### Computed electron affinity and band gap of selected films that contain tellurium

This table gives electron affinity and band gap for 11 films that contain tellurium. None of these values are measured. They come from LDA calculations carried out in GPAW. The crystal structures had been relaxed with PBE before these calculations.

| crystal | crystal structure | film | electron affinity (eV) | band gap (eV) |
|---|---|---|---|---|
| ZnTe(11-20) | wurtzite | 4.4 Å | 2.994 | 2.815 |
| Zn3TeSeS(010) | Cm | 4.1 Å | 3.342 | 2.651 |
| MgTe(11-20) | wurtzite | 11.5 Å | 3.608 | 2.437 |
| CdPbTeSe(11-20) | R3m | 4.4 Å | 3.412 | 1.942 |
| BeCdHgTe3(11-20) | P3m1 | 8.9 Å | 4.299 | 1.163 |
| CdPbTe2(100) | Pmn2_1 | 4.6 Å | 4.281 | 0.965 |
| Zn2Hg3Te4Se(010) | Cm | 6.7 Å | 4.373 | 0.958 |
| Y2Te2O(11-20) | P-6m2 | 8.0 Å | 3.676 | 0.819 |
| GeTe(001) | Pnma | 6.4 Å | 4.226 | 0.759 |
| Hg3TeS2(110) | – | 7 Å, S at the surface | 5.498 | 0.333 |
| InTe(101) | I4/mcm | 5.5 Å | 4.438 | 0.327 |

- The band gap and the electron affinity tend to move in opposite directions here: a larger band gap usually comes with a smaller electron affinity.
- BeCdHgTe3(11-20) and Y2Te2O(11-20) go against this trend. BeCdHgTe3(11-20) has the larger band gap of the two (1.163 eV against 0.819 eV), yet its electron affinity (4.299 eV) is larger than that of Y2Te2O(11-20) (3.676 eV).
- The electron affinity is largest for Hg3TeS2(110) (5.498 eV) and smallest for ZnTe(11-20) (2.994 eV).